Density of states at the Fermi level and volume per atom of crystals that contain cobalt

For 20 crystals that contain cobalt, the density of states at the Fermi level and volume per atom were calculated with PBEsol in VASP and are given in the table.

| crystal | structure | DOS at the Fermi level (states/eV per atom) | volume per atom (Å³) |
|---|---|---|---|
| V4CoRu | P4/mmm | 1.57 | 14.658 |
| NbCo2 | cubic Laves | 1.49 | 12.176 |
| HfCo2 | cubic Laves | 1.43 | 12.867 |
| CoCu4Ru | P4/mmm | 1.36 | 13.731 |
| MnCo | P4/mmm | 1.08 | 10.096 |
| Ti3Co3SiGe2 | P-6 | 0.82 | 13.047 |
| CdCo3O4 | Pm | 0.76 | 11.959 |
| Nb3Co3SiGe2 | P-62m | 0.71 | 13.554 |
| Hf2CoNi3Si4 | Cm | 0.71 | 13.167 |
| Fe2CoAg | Pmmm | 0.69 | 12.547 |
| Co3InN | Pm-3m | 0.62 | 10.902 |
| CoPdSi2 | P2_1 | 0.44 | 12.179 |
| MnCoSb4 | P2/m | 0.44 | 20.208 |
| CrCoSb4 | P2/m | 0.44 | 20.365 |
| CoIr3Si4 | Pm | 0.44 | 13.342 |
| CoNiB2 | Pmn2_1 | 0.43 | 7.702 |
| CoPdRuSi6 | I4mm | 0.39 | 14.284 |
| MnCoF4 | Cmmm | 0.34 | 12.038 |
| CoSi2 | I4/mmm | 0.29 | 11.703 |
| Co2NiSi6 | I4/mmm | 0.23 | 12.592 |

The density of states at the Fermi level ranges from 0.23 states/eV per atom for Co2NiSi6 to 1.57 states/eV per atom for V4CoRu. Sorting by the density of states at the Fermi level does not bring the volume per atom into any recognisable order. The 3 crystals that contain ruthenium have a mean density of states at the Fermi level of 1.11 states/eV per atom, the others one of 0.67 states/eV per atom.